# Minimum direct gaps of crystals of three elements

This table gives calculated minimum direct gaps for 12 crystals of three elements. The calculations used HSE06 and were run in VASP. All structures had been relaxed with r2SCAN+rVV10 before these calculations. The mean atomic mass comes straight from the formula, not from the calculations.

| crystal | minimum direct gap (eV) | mean atomic mass (u) |
|---|---|---|
| B4PN3 (Amm2) | 2.00 | 15 |
| B3SbN2 (R32) | 1.73 | 30 |
| NiPS3 (C2/m) | 2.98 | 37 |
| Lu2Ge2O5 (P-3m1) | 1.57 | 64 |
| Ge5Sn3Se8 (P1) | 1.47 | 84 |
| Sn2SeS (Pmn2_1) | 1.40 | 87 |
| Ge2TeSe (Pmc2_1) | 1.21 | 88 |
| W2TeS3 (P3m1) | 1.32 | 99 |
| Sn8TeSe7 (Cm) | 1.35 | 102 |
| Bi2Te2S (R-3m) | 0.74 | 141 |
| W4Te7Se (P3m1) | 0.89 | 142 |
| GeBi4Te7 (P-3m1) | 0.91 | 150 |

NiPS3 has the largest minimum direct gap in the table, at 2.98 eV. Bi2Te2S has the smallest minimum direct gap, at 0.74 eV. Crystals with a higher mean atomic mass tend to have a smaller minimum direct gap. Compare Sn8TeSe7 and Ge2TeSe. The mean atomic mass is 102 u for Sn8TeSe7 and 88 u for Ge2TeSe, so Sn8TeSe7 has the higher mean atomic mass. Still, its minimum direct gap of 1.35 eV is larger than the 1.21 eV of Ge2TeSe. In the table, 6 crystals contain tellurium. Their mean minimum direct gap is 1.07 eV, compared with 1.86 eV for the rest.